Each row gives volume per atom and elastic constant C12 for one of 8 crystals of three elements. The values come from PBEsol calculations in Quantum ESPRESSO.

\begin{tabular}{lrr}
\hline
crystal & volume per atom (Å³) & C12 (GPa) \\
\hline
KGeI3 (cubic perovskite) & 39.74 & 7 \\
NaAlGe (half-Heusler) & 20.91 & 19 \\
MgCdTe2 (P3m1) & 33.88 & 33 \\
In2SbP (P3m1) & 29.83 & 39 \\
AlIn2As3 (P-3m1) & 21.10 & 55 \\
MgGeN2 (P3m1) & 11.98 & 97 \\
TiTaMo (I4mm) & 16.26 & 119 \\
HfAlAu2 (Heusler) & 17.42 & 153 \\
\hline
\end{tabular}

Crystals with a higher elastic constant C12 mostly have a smaller volume per atom. Compare In2SbP with NaAlGe. The elastic constant C12 is 39 GPa for In2SbP and 19 GPa for NaAlGe. The volume per atom is 29.83 Å³ for In2SbP and 20.91 Å³ for NaAlGe, so In2SbP has the larger volume per atom despite its higher elastic constant C12. KGeI3 has the largest volume per atom in the table, at 39.74 Å³. MgGeN2 has the smallest, at 11.98 Å³.